## Density and volume per atom across a set of crystals that contain oxygen

Using SIESTA with revPBE, the density and volume per atom were calculated for 13 crystals that contain oxygen, and the results are collected in the table below.

```
crystal    structure  density (g/cm³)  volume per atom (Å³)
Ag2PbO2         C2/c              7.6                  19.8
HgO         wurtzite              9.6                  18.7
SnPbO3           R32              7.7                  16.0
TiSnPb2O6      Fm-3m              8.3                  13.6
ZnCd4O5         I4/m              7.5                  13.3
LuScTa2O8         P2              7.8                  12.6
Lu2TaAsO8         Cm              8.1                  12.5
CaTi2PbO6     P4/mmm              5.9                  12.3
ZrO2        P4_2/nmc              5.8                  11.8
LiNbO3          R-3c              4.4                  11.2
Ti2O3           R-3c              4.5                  10.7
ZnO        rock salt              6.6                  10.2
Mg4ZnO5         I4/m              4.0                  10.1
```

- Crystals with a higher density mostly have a larger volume per atom as well, although this is a tendency and not a strict rule.
- TiSnPb2O6 departs from this tendency: its density is higher than that of Ag2PbO2 (8.3 g/cm³ against 7.6 g/cm³), yet its volume per atom is smaller (13.6 Å³ against 19.8 Å³).
- The relation used here is that density is mean atomic mass over volume per atom. When these are expressed in u and Å³, the ratio times 1.6605 gives the density in g/cm³.
- The volume per atom of Ag2PbO2 is 19.8 Å³ and that of ZnCd4O5 is 13.3 Å³, a clear difference, even though their density is nearly the same (7.6 g/cm³ and 7.5 g/cm³).